Below are 19 crystals that contain tellurium with their density and volume per atom. All values were calculated with PBE+D3(BJ) in VASP 6.6.1.

| crystal | density (g/cm³) | volume per atom (Å³) |
|---|---|---|
| Li2TeO3 (Cmm2) | 3.8 | 13.7 |
| NbReTe2S2 (Pm) | 7.9 | 21.0 |
| PtTe (R-3m) | 12.0 | 22.3 |
| Ti5Te4Se5S (P3m1) | 5.8 | 22.4 |
| Al4Te3 (R-3m) | 4.9 | 23.6 |
| ReMoTe4 (P-6m2) | 9.1 | 24.2 |
| Hf4Te3S5 (Pm) | 7.1 | 24.6 |
| WTe2 (Pmn2_1) | 9.8 | 24.7 |
| Hf4Te2Se5S (P3m1) | 7.8 | 24.9 |
| Ga4TeSe2S (R3m) | 5.0 | 24.9 |
| Zr4Te3Se3S2 (P3m1) | 5.7 | 25.3 |
| Hf2Te2SeS (Pm) | 7.7 | 25.9 |
| Ga4PbTe7 (P-3m1) | 7.1 | 26.9 |
| Sb4Te3S3 (Cm) | 5.8 | 27.7 |
| Bi3Te2O (P-3m1) | 9.0 | 27.7 |
| Bi4TeSe5 (C2/m) | 7.7 | 29.1 |
| Sb10Te3 (R-3m) | 6.7 | 30.4 |
| BiSbTe2Se (C2/m) | 7.2 | 30.7 |
| YBiTe2 (P3m1) | 7.1 | 32.4 |

The volume per atom does not follow the density in any clear way in this set. Density here is mean atomic mass over volume per atom, with mass in u and volume in Å³. Multiplying that ratio by 1.6605 puts it in g/cm³. The mean volume per atom is 30.0 Å³ for the 4 crystals that contain bismuth and 24.2 Å³ for all the others.